**Data for crystals of space group P-31m: calculated elastic constant C12, density, longitudinal speed of sound and entropy at 298 K**

We calculated the elastic constant C12, density, longitudinal speed of sound and entropy at 298 K of 6 crystals of space group P-31m with PET-OMAD-S. The calculations were run in UPET, and the results are collected in the table below.

| crystal | C12 (GPa) | density (g/cm³) | longitudinal speed of sound (km/s) | entropy at 298 K (J/(K·mol of atoms)) |
|---|---|---|---|---|
| SrSb2O6 | 103 | 5.4 | 5.3 | 20.44 |
| SrAs2O6 | 106 | 4.8 | 6.3 | 17.66 |
| PbSb2O6 | 108 | 6.8 | 4.7 | 22.70 |
| PbAs2O6 | 110 | 6.4 | 5.4 | 19.83 |
| Ta2PbO6 | 121 | 8.5 | 4.2 | 24.99 |
| HgAs2O6 | 139 | 7.0 | 5.2 | 19.07 |

Among these crystals the density is highest for Ta2PbO6 and lowest for SrAs2O6, with values of 8.5 g/cm³ and 4.8 g/cm³. The longitudinal speed of sound and the density tend to run in opposite directions here. Where the longitudinal speed of sound is higher, the density is mostly lower. One exception is PbAs2O6. Its longitudinal speed of sound is higher than that of SrSb2O6 (5.4 km/s against 5.3 km/s), yet its density is higher (6.4 g/cm³ against 5.4 g/cm³). A mean density of 7.2 g/cm³ is found for the 3 crystals that contain lead, against 5.7 g/cm³ for all other crystals in the table.